Calculations with optB88-vdW in SIESTA yield the mean nearest-neighbour distance and ionisation energy of the 7 single layers in the table.

```
crystal   mean nearest-neighbour distance (Å)  ionisation energy (eV)
Cs2O                                    2.843                     1.5
ZrSe2                                   2.710                     5.9
Zr2HfSe6                                2.698                     6.0
GaS                                     2.385                     6.4
ZrBrN                                   2.361                     6.5
ZrSnS4                                  2.591                     6.6
InClO                                   2.310                     7.9
```

At the extremes of mean nearest-neighbour distance stand Cs2O with 2.843 Å and InClO with 2.310 Å. Where the ionisation energy is higher, the mean nearest-neighbour distance is mostly smaller. An exception is ZrSnS4: its ionisation energy is higher than that of GaS (6.6 eV against 6.4 eV), yet its mean nearest-neighbour distance is larger (2.591 Å against 2.385 Å).